## Density and volume per atom of crystals of space group I4/mmm: calculated values

Scope: 11 crystals of space group I4/mmm. Quantities: density and volume per atom. Method: rev-vdW-DF2, run in CP2K. The mean atomic mass is given for reference. It comes from the formula, not from the calculations.

| crystal | density (g/cm³) | volume per atom (Å³) | mean atomic mass (u) |
|---|---|---|---|
| Sn4PbTe4Se | 6.4 | 33.148 | 127.1 |
| HgCl | 7.0 | 27.926 | 118.0 |
| In2Ag | 8.0 | 23.266 | 112.5 |
| HgF | 9.5 | 19.120 | 109.8 |
| SrPd2P2 | 6.7 | 17.867 | 72.5 |
| Ba2ZrO4 | 5.9 | 17.140 | 61.4 |
| TaAl2 | 7.8 | 16.720 | 78.3 |
| NbSi2 | 5.5 | 14.938 | 49.7 |
| Zr4CN2 | 6.8 | 14.082 | 57.8 |
| Hf4CN2 | 13.4 | 13.391 | 107.7 |
| Ti4CN2 | 5.0 | 10.976 | 33.1 |

- The volume per atom is largest for Sn4PbTe4Se, at 33.148 Å³, and smallest for Ti4CN2, at 10.976 Å³.
- The mean atomic mass and the volume per atom tend to rise together. Where the mean atomic mass is higher, the volume per atom is mostly larger.
- The tendency does not hold for Hf4CN2 and Ba2ZrO4. Although Hf4CN2 has the higher mean atomic mass, 107.7 u against 61.4 u, its volume per atom of 13.391 Å³ is smaller than the 17.140 Å³ of Ba2ZrO4.
- Averaged over the 3 crystals that contain carbon, the volume per atom is 12.816 Å³. Over the remaining crystals it is 21.266 Å³.